The unnamed code was used with rVV10 for all entries. The table holds effective electron mass, band gap and mean nearest-neighbour distance. It covers 8 sheets that contain germanium.

| crystal | form | electron mass (mₑ) | band gap (eV) | mean nearest-neighbour distance (Å) |
|---|---|---|---|---|
| InGeTe3 | single layer | 0.10 | 0.7 | 2.6868 |
| GeBiTe3 | single layer | 0.11 | 0.9 | 2.7212 |
| TiGeTe6 | 2 layers | 0.12 | 0.3 | 2.8375 |
| GeSe | 4 layers | 0.17 | 1.0 | 2.6062 |
| Ge3As2P | 2 layers | 0.19 | 0.7 | 2.4453 |
| MgGeSn2O4 | 2 layers | 0.47 | 1.5 | 2.0628 |
| ScGe2SbS5 | single layer | 3.08 | 1.0 | 2.6738 |
| Ge4NClF4 | 2 layers | 3.88 | 1.5 | 1.9950 |

- Ge4NClF4 has the largest effective electron mass in the table, at 3.88 mₑ. InGeTe3 has the smallest, at 0.10 mₑ.
- The effective electron mass and the mean nearest-neighbour distance tend to move in opposite directions. A larger effective electron mass usually comes with a smaller mean nearest-neighbour distance.
- Not every pair fits. TiGeTe6 has the larger effective electron mass, 0.12 mₑ compared with 0.10 mₑ for InGeTe3. Its mean nearest-neighbour distance, 2.8375 Å, is larger than the 2.6868 Å of InGeTe3.